**Computed change in volume per atom and maximum gap near the Fermi level for point defects in crystals that contain hafnium**

Using Quantum ESPRESSO 7.5 with PBEsol, the change in volume per atom and maximum gap near the Fermi level were calculated for 11 point defects in crystals that contain hafnium, and the results are collected below.

| crystal | crystal structure | defect | change in volume (%) | max. gap near the Fermi level (eV) |
|---|---|---|---|---|
| HfSnO4 | Cmmm | In-doped, −0.8% biaxial strain in the (010) plane, cell of 24 atoms | 0.519 | 2.66 |
| Sr2HfSnO6 | I4/m | Pb-doped, cell of 40 atoms | 1.211 | 3.01 |
| Hf2GeO6 | C222 | In-doped, cell of 36 atoms | 3.053 | 4.15 |
| Zr3HfO8 | I-42m | Ta-doped, cell of 24 atoms | −0.540 | 3.92 |
| ZrHfO4 | I-4m2 | 5% F | 0.671 | 4.17 |
| ZrHfTi2O8 | Pm | N-doped, cell of 24 atoms | 1.073 | 1.92 |
| Hf3TiO8 | P-43m | La-doped, cell of 48 atoms | 2.725 | 3.37 |
| Hf3Ge3N8 | R3 | S-doped, cell of 28 atoms | 5.022 | 1.42 |
| HfTi3O8 | Cm | 11.1% Sb | 1.636 | 2.68 |
| Hf4S7O | P1 | 7.14% Cl | −0.064 | 1.10 |
| HfTiO4 | P-42_1m | N-doped, cell of 24 atoms | 1.151 | 1.93 |

In terms of maximum gap near the Fermi level, ZrHfO4 with 5% F (4.17 eV) and Hf4S7O with 7.14% Cl (1.10 eV) mark the two ends of the range. The change in volume per atom and the maximum gap near the Fermi level of these crystals do not appear to be related in any systematic way.